**Results for crystals of space group Fd-3m that contain nitrogen: formation energy, band gap and lattice parameter a**

For 8 crystals of space group Fd-3m that contain nitrogen, the formation energy, band gap and lattice parameter a were calculated with r2SCAN, using VASP. The values are collected below. Mean atomic masses are given for comparison. They follow from the formula and are not an output of the calculations.

\begin{tabular}{lrrrr}
\hline
crystal & formation energy (eV/atom) & band gap (eV) & mean atomic mass (u) & a (Å) \\
\hline
Sn3N4 & 0.0417 & 0.932 & 58.9 & 9.0462 \\
Ge3N4 & -0.0935 & 2.636 & 39.1 & 8.2509 \\
Nb2CN & -0.9803 & 0.000 & 53.0 & 8.9123 \\
Si3N4 & -1.1642 & 4.025 & 20.0 & 7.7314 \\
La2AsN & -1.5584 & 0.000 & 91.7 & 11.4756 \\
ZrNbN2 & -1.5863 & 0.000 & 53.0 & 8.9925 \\
Zr3N4 & -1.8224 & 0.966 & 47.1 & 9.1421 \\
Hf3N4 & -1.9660 & 1.309 & 84.5 & 9.0165 \\
\hline
\end{tabular}

Sorting by lattice parameter a roughly sorts by mean atomic mass as well, in the same direction. Compare Zr3N4 and Hf3N4: the lattice parameter a is 9.1421 Å for Zr3N4 and 9.0165 Å for Hf3N4, while the mean atomic mass is 47.1 u and 84.5 u. So here the larger lattice parameter a goes with the lower mean atomic mass. For Si3N4 7.7314 Å, Ge3N4 8.2509 Å, Sn3N4 9.0462 Å, where one element moves down its group, the lattice parameter a goes up at each step. The lattice parameter a is largest for La2AsN (11.4756 Å) and smallest for Si3N4 (7.7314 Å).